**Computed defect formation energy and maximum gap near the Fermi level of selected point defects in crystals that contain silicon**

This table gives the defect formation energy and maximum gap near the Fermi level of 7 point defects in crystals that contain silicon, as obtained from PBEsol calculations carried out in GPAW.

```
crystal    crystal structure                                                                 defect  defect formation energy (eV)  max. gap near the Fermi level (eV)
Si4SnC5                  R3m                      Sn-on-Si antisite (site 1 of 4), cell of 40 atoms                           2.4                               0.680
TiSi5C6                 P3m1                                       H interstitial, cell of 49 atoms                           0.5                               0.883
SiGe                     R3m                      Si-on-Ge antisite (site 3 of 5), cell of 30 atoms                           0.0                               0.457
Si2GeN4                  R3m                      Ge-on-Si antisite (6-fold site), cell of 28 atoms                           2.7                               2.408
SnSiO4                  Cmmm  Si vacancy, +1.5% biaxial strain in the (010) plane, cell of 23 atoms                          13.0                               1.932
Si2PbC3               P6_3mc                                    Si-on-Pb antisite, cell of 36 atoms                          −4.5                               0.379
Si9Ge3N16                 P1                      Ge-on-Si antisite (site 4 of 9), cell of 28 atoms                           2.5                               3.812
```

At the two ends of the range in defect formation energy are the Si vacancy in SnSiO4, with 13.0 eV, and the Si-on-Pb antisite in Si2PbC3, with −4.5 eV. Looking down the table, one sees that the maximum gap near the Fermi level mostly follows the defect formation energy: crystals with a higher defect formation energy usually have a larger maximum gap near the Fermi level. The trend does not hold for the Si vacancy in SnSiO4 and the Ge-on-Si antisite in Si9Ge3N16. Although the Si vacancy in SnSiO4 has the higher defect formation energy of the two (13.0 eV against 2.5 eV), its maximum gap near the Fermi level is smaller than that of the Ge-on-Si antisite in Si9Ge3N16 (1.932 eV against 3.812 eV). All defects are treated as neutral. Their energies are given for atoms exchanged with the pure elements.